A table of crystals that contain caesium with effective electron mass and elastic constant C44

We ran PBEsol in GPAW on 8 crystals that contain caesium. What came out is the effective electron mass and elastic constant C44 you see in the table.

```
crystal          structure  electron mass (mₑ)  C44 (GPa)
CsPbCl3   cubic perovskite                0.24        4.8
Cs2SnBr6             Fm-3m                0.34        7.8
CsCdBr3   cubic perovskite                0.15       11.1
CsCdP               P4/nmm                0.27       13.1
CsGeCl3                R3m                0.48       14.1
CsNaGeH6             F-43m                0.39       14.1
CsCaF3    cubic perovskite                0.44       23.4
CsYSe2                R-3m                0.45       24.9
```

Put the elastic constant C44 next to the effective electron mass. Mostly, when one goes up, so does the other. But look at CsCaF3 and CsGeCl3. CsCaF3 has the higher elastic constant C44, 23.4 GPa against 14.1 GPa. Yet its effective electron mass is smaller: 0.44 mₑ against 0.48 mₑ.